Volume per atom and formation energy of crystals of three elements

Using SIESTA 5.4.2 at the PW91 level, we have calculated the volume per atom and formation energy of 10 crystals of three elements, and the table below sets them side by side. We should add that the mean atomic mass does not come from the calculations, since it is fixed by the chemical formula alone.

| crystal | structure | volume per atom (Å³) | formation energy (eV/atom) | mean atomic mass (u) |
|---|---|---|---|---|
| TaPO5 | P4/nmm | 12.146 | −2.61 | 41.7 |
| TaW2O8 | Cmmm | 11.887 | −2.37 | 61.5 |
| TaMoN2 | P-6 | 11.319 | −0.90 | 76.2 |
| AuAsO2 | R-3m | 14.953 | −0.47 | 76.0 |
| Ta2SiGe | Pmm2 | 16.727 | −0.16 | 115.7 |
| Ni2TeSe | P-3m1 | 17.113 | −0.06 | 81.0 |
| TaNbSb2 | Imm2 | 21.769 | 0.02 | 129.3 |
| InCu2Ag | P3m1 | 16.076 | 0.08 | 87.4 |
| SiGeSn2 | Pmm2 | 29.313 | 0.12 | 84.5 |
| Ta3Si5Ge8 | Pmm2 | 22.855 | 0.47 | 79.0 |

Of the crystals in the table, SiGeSn2 has the largest volume per atom, 29.313 Å³, and TaMoN2 the smallest, 11.319 Å³. On the whole, crystals with a higher formation energy also tend to have a larger volume per atom, although the trend is not without exceptions. The tendency does not hold for TaMoN2 and TaPO5. With a higher formation energy (−0.90 eV/atom against −2.61 eV/atom), TaMoN2 still has a smaller volume per atom (11.319 Å³ against 12.146 Å³). The 3 crystals that contain germanium have a mean volume per atom of 22.965 Å³, while the remaining ones average 15.038 Å³.

Calculations with PW91 usually give slightly too large volumes and hence slightly too low densities.